## Calculated elastic constant C33, elastic constant C12, volume per atom and elastic constant C13 for crystals of space group I-4

Here 17 crystals of space group I-4 appear with their elastic constant C33, elastic constant C12, volume per atom and elastic constant C13, each computed with PET-OMat-S using UPET.

```
crystal     C33 (GPa)  C12 (GPa)  volume per atom (Å³)  C13 (GPa)
Pd3P           201.71     194.20                  14.6     140.49
Si4GeC5        360.53      81.13                  10.8     115.51
Si4SnC5        336.18      79.82                  11.5     114.27
Si4PbC5        314.16      84.98                  11.8     111.28
HfSn5N8        131.20      88.33                  15.6      87.29
Si9C           171.14      52.57                  17.9      66.11
Al5AsP4        121.42      49.10                  21.4      58.74
Al4GaP5        124.80      48.13                  20.9      58.35
Cd2SiSnP4       87.75      45.62                  23.9      50.06
AgGe2BiP4       53.75      55.48                  23.9      49.27
LiNiAsO4        58.86      73.14                  13.3      43.49
MnGaCu2Te4      59.89      42.11                  27.9      41.79
MgZnCd2Se4      61.90      39.34                  27.4      39.10
AlCuSiSe4       66.93      28.09                  23.3      30.03
Mg4HgTe5        41.25      25.81                  35.0      29.17
Cd4HgTe5        43.54      24.94                  36.5      28.92
Ga2HgTe4        38.97      16.57                  33.8      20.39
```

Ga2HgTe4 shows the lowest elastic constant C33, 38.97 GPa, and Si4GeC5 the highest, 360.53 GPa. In most pairs of crystals, the one with the higher elastic constant C13 also has the higher elastic constant C33. AgGe2BiP4 breaks the pattern relative to AlCuSiSe4. Its elastic constant C13 is higher (49.27 GPa against 30.03 GPa), and still its elastic constant C33 is lower (53.75 GPa against 66.93 GPa). We split the table: the 4 crystals that contain carbon average 295.50 GPa in elastic constant C33, the others 84.00 GPa. Along Si4GeC5 360.53 GPa, Si4SnC5 336.18 GPa, Si4PbC5 314.16 GPa, one element descends its group and the elastic constant C33 falls step by step.